We calculated the mean nearest-neighbour distance and formation energy for 20 crystals of space group Cmmm and collected the results in the table below. The method was PBE, and the program was VASP 6.6.1.

| crystal | mean nearest-neighbour distance (Å) | formation energy (eV/atom) |
|---|---|---|
| Ba3ZrHf2O9 | 2.27 | −3.3518 |
| BaCaZr2O6 | 2.22 | −3.2372 |
| BaSr2Ti3O9 | 2.14 | −3.1326 |
| LaTaO4 | 2.07 | −3.0340 |
| Sr4RuMoO8 | 2.13 | −2.3800 |
| W3O8 | 1.93 | −2.0649 |
| VCoO4 | 1.88 | −1.7063 |
| Sc3GaN4 | 2.21 | −1.3915 |
| Na7InO4 | 2.32 | −1.0061 |
| TiSi | 2.64 | −0.5291 |
| GePbS2O2 | 2.14 | −0.4644 |
| Co3RuSi8 | 2.32 | −0.4025 |
| CaGe2 | 2.73 | −0.3835 |
| Mo8N5 | 2.13 | −0.2966 |
| Ni3PdSi8 | 2.37 | −0.2956 |
| Al5Ni | 2.70 | −0.1513 |
| Ge3SnTe4 | 3.02 | −0.1165 |
| TaMo | 2.76 | −0.0957 |
| RuSnSe4 | 2.54 | −0.0568 |
| NiCu7 | 2.55 | 0.0031 |

Next we compared the formation energy with the mean nearest-neighbour distance. Crystals with a higher formation energy mostly had a larger mean nearest-neighbour distance as well, though not in every case. Not all crystals followed this. Compared with Ba3ZrHf2O9, VCoO4 had a higher formation energy, −1.7063 eV/atom against −3.3518 eV/atom, and still a smaller mean nearest-neighbour distance, 1.88 Å against 2.27 Å. Looking down the mean nearest-neighbour distance column, we found the largest value for Ge3SnTe4 (3.02 Å) and the smallest for VCoO4 (1.88 Å).